**Calculated lattice parameter a, longitudinal speed of sound and density of states near the Fermi level for crystals of the CsCl type**

The table lists 8 crystals of the CsCl type. For each one it gives the lattice parameter a, longitudinal speed of sound and density of states near the Fermi level. All values were calculated with PBE in ABINIT 10.8.3.

```
crystal	a (Å)	longitudinal speed of sound (km/s)	DOS within 0.2 eV of the Fermi level (states/eV per atom)
AlNi	2.89	6.60	0.42
WMo	3.17	5.65	0.52
NbMo	3.23	5.89	0.59
TaMo	3.23	4.97	0.64
AlRu	3.00	6.63	0.81
YZn	3.58	4.34	1.14
TaNb	3.32	4.46	1.50
NbV	3.17	5.18	1.83
```

AlRu has the highest longitudinal speed of sound in the table, with 6.63 km/s. YZn has the lowest longitudinal speed of sound, with 4.34 km/s. Compare the lattice parameter a and longitudinal speed of sound columns. Mostly, where the lattice parameter a is larger, the longitudinal speed of sound is lower. Compare NbMo (lattice parameter a 3.23 Å, longitudinal speed of sound 5.89 km/s) with NbV (lattice parameter a 3.17 Å, longitudinal speed of sound 5.18 km/s). NbMo has the larger lattice parameter a, yet the higher longitudinal speed of sound.